**Crystals of four elements, Poisson's ratio and bulk modulus from calculation**

The Poisson's ratio and bulk modulus of 14 crystals of four elements were calculated with PET-OMat-S in UPET 0.3.1 and are tabulated below.

| crystal | structure | Poisson's ratio | bulk modulus (GPa) |
|---|---|---|---|
| MgAu2SiS4 | Pmn2_1 | 0.2276 | 12.17 |
| LaNdAl2Si2 | Imm2 | 0.2295 | 80.28 |
| La4Al3FeO12 | Im-3m | 0.2308 | 178.39 |
| TiVWC2 | R3m | 0.2689 | 238.98 |
| NaLaSbI | P4/mmm | 0.2850 | 35.16 |
| TiCrCN | R3m | 0.2927 | 214.76 |
| Sn3PbSeS3 | P4/mmm | 0.2983 | 52.85 |
| Cs4Cd3PbBr12 | Im-3m | 0.3160 | 22.34 |
| CsK3Ag2Bi2 | Pm | 0.3213 | 13.70 |
| Ta6VSiC4 | P-6m2 | 0.3265 | 239.18 |
| LaAlAu3Si | P2/m | 0.3279 | 98.31 |
| RuMoSi3Ge | P4mm | 0.3469 | 171.05 |
| NbAlCoNi | Pmmm | 0.3607 | 175.59 |
| BaHfAl4Au4 | P4mm | 0.3808 | 81.09 |

Bulk modulus and Poisson's ratio are not clearly related in these crystals. BaHfAl4Au4 has the highest Poisson's ratio in the table, at 0.3808, and MgAu2SiS4 the lowest, at 0.2276.